# Calculated mean nearest-neighbour distance and density of crystals that contain arsenic

The mean nearest-neighbour distance and density given here for 11 crystals that contain arsenic are results of vdW-DF-cx calculations run in SIESTA 5.4.2. Unlike the other columns, the mean atomic mass is not calculated but taken from the formula.

\begin{tabular}{lrrr}
\hline
crystal & mean nearest-neighbour distance (Å) & density (g/cm³) & mean atomic mass (u) \\
\hline
Al3As2P (I-4m2) & 2.4399 & 3.2 & 43.63 \\
Mg3Sb2As2P2 (Cmm2) & 2.6729 & 3.6 & 58.69 \\
BeSiAs2 (R3m) & 2.2795 & 4.0 & 46.74 \\
Ga2CdSiAs4 (I-42m) & 2.4483 & 5.0 & 72.45 \\
Zn2Sn2As3P (C2) & 2.4705 & 5.1 & 77.99 \\
In4SbAs2P (R3m) & 2.6538 & 5.3 & 95.23 \\
Ga2AsN (Cm) & 2.1443 & 5.6 & 57.09 \\
Ag3AsS3 (R3c) & 2.3935 & 5.7 & 70.67 \\
InAs (rock salt) & 2.8540 & 6.8 & 94.87 \\
GaIn2Sb2As (C2/m) & 2.8260 & 6.8 & 102.97 \\
Tl3AsS3 (R3m) & 2.6314 & 7.1 & 112.03 \\
\hline
\end{tabular}

Crystals with a higher mean atomic mass tend to have a larger mean nearest-neighbour distance. Compared with Mg3Sb2As2P2, Zn2Sn2As3P goes against the tendency. Its mean atomic mass is higher (77.99 u against 58.69 u), but its mean nearest-neighbour distance is smaller (2.4705 Å against 2.6729 Å). InAs has the largest mean nearest-neighbour distance in the set, 2.8540 Å, while Ga2AsN has the smallest mean nearest-neighbour distance, 2.1443 Å.

The calculations say nothing about whether each crystal can actually be made. Several of them are hypothetical.